# Crystals of space group Pm, with calculated density, formation energy and mean nearest-neighbour distance

Calculations with PET-OMAD-S in UPET gave the density, formation energy and mean nearest-neighbour distance of the 9 crystals of space group Pm listed here. Mean atomic masses were taken from the composition given by each formula and were not part of the calculated results.

| crystal | density (g/cm³) | formation energy (eV/atom) | mean atomic mass (u) | mean nearest-neighbour distance (Å) |
|---|---|---|---|---|
| SiGeSnPb | 6.1 | 0.2370 | 106.7 | 2.56 |
| Si8GeC7 | 3.5 | -0.0503 | 23.8 | 1.91 |
| MgZnGe2Te6 | 5.9 | -0.1724 | 100.1 | 2.77 |
| AlGaIn6As8 | 5.3 | -0.2184 | 86.6 | 2.57 |
| AlGa3As2N2 | 5.3 | -0.3760 | 51.8 | 2.07 |
| Zn3CdTe4 | 5.8 | -0.3858 | 102.4 | 2.65 |
| SnPb3Te2Se2 | 7.8 | -0.4186 | 144.2 | 3.02 |
| Sn2Pb2TeSeS2 | 6.8 | -0.4251 | 115.3 | 2.82 |
| ZrSi5N8 | 3.5 | -1.1726 | 24.6 | 1.75 |

Crystals with a larger mean nearest-neighbour distance tended to have a higher density as well. Compared with SiGeSnPb, Zn3CdTe4 had a larger mean nearest-neighbour distance, 2.65 Å against 2.56 Å, but a lower density, 5.8 g/cm³ against 6.1 g/cm³, contrary to the tendency. Of the crystals listed, SnPb3Te2Se2 had the largest mean nearest-neighbour distance, 3.02 Å, and ZrSi5N8 had the smallest mean nearest-neighbour distance, 1.75 Å.